Crystals of space group P6_3mc that contain germanium: density, density of states near the Fermi level and lattice parameter a

Collected here are 9 crystals of space group P6_3mc that contain germanium together with their density, density of states near the Fermi level and lattice parameter a, as calculated in GPAW with PBEsol. Only the mean atomic mass is not a calculated result. It is obtained from the formula.

\begin{tabular}{lrrrr}
\hline
crystal & mean atomic mass (u) & density (g/cm³) & DOS within 0.2 eV of the Fermi level (states/eV per atom) & a (Å) \\
\hline
CaGe2 & 61.78 & 4.438 & 0.121 & 3.99 \\
SiGe2Sn & 73.01 & 4.861 & 0.045 & 4.12 \\
Ge3C & 57.48 & 5.580 & 0.174 & 3.59 \\
Ge3Pb & 106.27 & 6.552 & 0.183 & 4.21 \\
LiTlGe & 94.65 & 7.292 & 0.177 & 4.49 \\
ScAuGe & 104.85 & 9.538 & 0.295 & 4.32 \\
YAuGe & 119.50 & 9.771 & 0.248 & 4.42 \\
LuCdGe & 120.00 & 9.780 & 0.338 & 4.65 \\
LuPdGe & 118.01 & 10.691 & 0.525 & 4.34 \\
\hline
\end{tabular}

At 0.525 states/eV per atom, the density of states near the Fermi level of LuPdGe is the highest in the table. At the other end stands SiGe2Sn, whose density of states near the Fermi level of 0.045 states/eV per atom is the lowest. Crystals with a higher density tend to have a higher density of states near the Fermi level as well. SiGe2Sn and CaGe2 provide a counterexample. The density of SiGe2Sn is higher (4.861 g/cm³ against 4.438 g/cm³), but the density of states near the Fermi level of SiGe2Sn is lower (0.045 states/eV per atom against 0.121 states/eV per atom).